Table of band gaps: crystals of space group P4/mmm

This table holds the band gaps of 7 crystals of space group P4/mmm, calculated with HSE06@PBE in GPAW. Structure relaxation was done earlier, with r2SCAN+D3(BJ). The mean atomic mass column comes straight from the formula, not from the calculations.

```
crystal,band gap (eV),mean atomic mass (u)
K2CdCl2F2,4.9,42.79
K2CdBr2F2,4.2,55.49
K2SrH2Br2,4.0,46.81
Li2MgCdF6,4.0,26.46
K2CdI2F2,3.6,68.91
Li2MgHgF6,1.8,35.28
Na4SrTe2F2,1.4,52.53
```

The band gap ranges from 1.4 eV for Na4SrTe2F2 to 4.9 eV for K2CdCl2F2. Set side by side, the mean atomic masses and band gaps of these crystals show no clear pattern.

In the series K2CdCl2F2 4.9 eV, K2CdBr2F2 4.2 eV, K2CdI2F2 3.6 eV, where one element is replaced by the next one down its group, the band gap decreases each time. Averaged over the 4 crystals that contain potassium, the band gap is 4.2 eV. For the rest it is 2.4 eV.